**Crystals of space group R3c that contain oxygen, with calculated minimum direct gaps**

This entry gives minimum direct gaps for 8 crystals of space group R3c that contain oxygen. The values come from mBJ calculations in VASP 6.6.1. Before these calculations, all structures had been relaxed with PBE. Mean atomic mass comes from the formula alone, not from the calculations.

| crystal | minimum direct gap (eV) | mean atomic mass (u) |
|---|---|---|
| YScO3 | 5.749 | 36.4 |
| LiNbO3 | 4.224 | 29.6 |
| LuAlO3 | 7.291 | 50.0 |
| BiFeO3 | 2.410 | 62.6 |
| TiFeO3 | 1.307 | 30.3 |
| ScAlO3 | 5.987 | 24.0 |
| ScBiO3 | 4.184 | 60.4 |
| ScInO3 | 4.552 | 41.6 |

There is no clear link between minimum direct gap and mean atomic mass here. Compare LiNbO3 with ScBiO3. Minimum direct gap: 4.224 eV and 4.184 eV, nearly the same. Mean atomic mass: 29.6 u and 60.4 u, clearly different.